Results for crystals of the CsCl type: Poisson's ratio, formation energy and volume per atom

The following 14 crystals of the CsCl type were calculated with MACE-MPA-0 in MACE 0.3.16. The table gives their Poisson's ratio, formation energy and volume per atom.

```
crystal  Poisson's ratio  formation energy (eV/atom)  volume per atom (Å³)
AlPd              0.3743                      −0.877                  14.4
InRh              0.3520                      −0.448                  17.0
FeSi              0.2998                      −0.520                  10.2
TaNb              0.4442                      −0.004                  18.3
LiHg              0.2434                      −0.373                  18.5
MnRh              0.3219                      −0.231                  14.2
InNi              0.3597                      −0.097                  15.6
LiAg              0.3283                      −0.226                  16.1
ScCu              0.2739                      −0.276                  17.3
YRh               0.3379                      −0.850                  20.3
HfRu              0.3043                      −0.812                  17.1
HfCu              0.3308                      −0.102                  16.9
FeRu              0.3061                       0.152                  13.0
ZrOs              0.3095                      −0.524                  17.8
```

Knowing the Poisson's ratio of a crystal here says little about its formation energy. Of the crystals in the table, TaNb has the highest Poisson's ratio, at 0.4442, and LiHg has the lowest Poisson's ratio, at 0.2434.